## Calculated minimum direct gap and electronic permittivity for crystals that contain tin

Let's look at 16 crystals that contain tin. We use Quantum ESPRESSO with PBEsol to calculate their minimum direct gap and electronic permittivity, and the table sums them up. Keep in mind that calculations like these cannot show whether every one of these crystals can be made. Some exist only on paper.

| crystal | minimum direct gap (eV) | electronic relative permittivity |
|---|---|---|
| Li2SnN2 (P-3m1) | 2.251 | 6.3 |
| SrSnO3 (R-3) | 3.247 | 3.9 |
| SiSn3C4 (P-43m) | 1.720 | 9.2 |
| Hf3SnO8 (P-43m) | 3.982 | 5.1 |
| TiSnO4 (F-43m) | 3.924 | 2.6 |
| GeSnO4 (I-4m2) | 1.879 | 4.2 |
| Si2GeSnO8 (Immm) | 2.475 | 4.0 |
| SnO2 (C222_1) | 2.185 | 3.0 |
| SiGe4SnN8 (R3m) | 1.923 | 7.0 |
| ZrSnO4 (Cmmm) | 2.115 | 4.8 |
| NbCoSn (half-Heusler) | 1.317 | 23.9 |
| Si2SnO6 (C2) | 3.515 | 2.8 |
| SnSiO4 (P-6m2) | 2.785 | 2.3 |
| Sr2TiSnO6 (I4/m) | 3.080 | 5.0 |
| SnS2 (I-42d) | 1.741 | 6.0 |
| Na2SnAs2S6 (P-3) | 1.512 | 7.3 |

Of all these crystals, SnSiO4 shows the lowest electronic permittivity at 2.3, while NbCoSn reaches 23.9, the highest electronic permittivity here. When the minimum direct gap goes up, the electronic permittivity mostly goes down. One exception shows up with Hf3SnO8 and SnO2: Hf3SnO8 has the larger minimum direct gap (3.982 eV against 2.185 eV), and still its electronic permittivity is higher, 5.1 against 3.0. Group the 10 crystals that contain oxygen together, and their mean electronic permittivity comes to 3.8. The rest come to 9.9.